For 11 silicon-doped crystals, the table gives the distance to the site's neighbours and substitution energy as we calculate them with PET-OMat-S, using UPET.

| crystal | crystal structure | defect | mean distance to neighbours (Å) | substitution energy (eV) |
|---|---|---|---|---|
| GeP | – | Si-doped, sheet, cell of 36 atoms | 2.32 | −0.27 |
| In2SbAs | R3m | Si-doped, cell of 28 atoms | 2.60 | 0.94 |
| GaAl3N4 | Pm | Si-doped, cell of 32 atoms | 1.79 | 1.25 |
| GaAlAs2 | P-4m2 | Si-doped, cell of 32 atoms | 2.42 | 1.39 |
| AlGaInN3 | Cm | Si-doped, cell of 36 atoms | 1.81 | −2.37 |
| Al3Ga2InAs6 | Cm | Si-doped, cell of 24 atoms | 2.46 | 1.35 |
| In2O3 | R-3c | Si-doped, cell of 30 atoms | 1.88 | −1.14 |
| Zr5Ge3 | P6_3/mcm | Si-doped, cell of 32 atoms | 2.95 | −0.03 |
| NaLiGaH2 | I4mm | Si-doped, cell of 25 atoms | 1.60 | 0.49 |
| AlGaIn2O6 | R3 | Si-doped, cell of 40 atoms | 1.86 | 1.81 |
| ScTaGe2Te2 | P4mm | Si-doped, cell of 24 atoms | 2.75 | 0.02 |

Sorting by distance to the site's neighbours leaves the substitution energy without a clear pattern. We find nearly the same distance to the site's neighbours for Si-doped In2O3 and Si-doped AlGaIn2O6, 1.88 Å and 1.86 Å, while their values of substitution energy, −1.14 eV and 1.81 eV, differ clearly.

The report treats neutral defects and gives their energies for atom exchange with the pure elements.